Table of band gaps for crystals that contain iodine

This report covers 9 crystals that contain iodine. Their band gaps were obtained from PBE calculations carried out with FLEUR MaX-R8.1. Before these calculations, the structures had already been relaxed with PBEsol. The mean atomic mass is not a calculated property here. It is taken straight from the composition given by the formula.

| crystal | structure | mean atomic mass (u) | band gap (eV) |
|---|---|---|---|
| Li4ICl3 | Pm-3m | 32.63 | 5.4 |
| Mn2PI | P3m1 | 66.94 | 0.0 |
| LiCuIBr | P3m1 | 69.32 | 1.8 |
| SrCaPI | P4/mmm | 71.39 | 0.0 |
| Zn2PI | P3m1 | 72.16 | 0.9 |
| MgI2 | P6_3/mmc | 92.70 | 1.2 |
| Cd2PI | P3m1 | 95.67 | 0.1 |
| SrZrI2 | P-3m1 | 108.16 | 0.0 |
| La2I3Br3 | P-6 | 112.28 | 2.6 |

Taken side by side, the band gap and the mean atomic mass of these crystals scatter without a clear pattern. The 4 crystals that contain phosphorus have a mean band gap of 0.2 eV, the others one of 2.2 eV.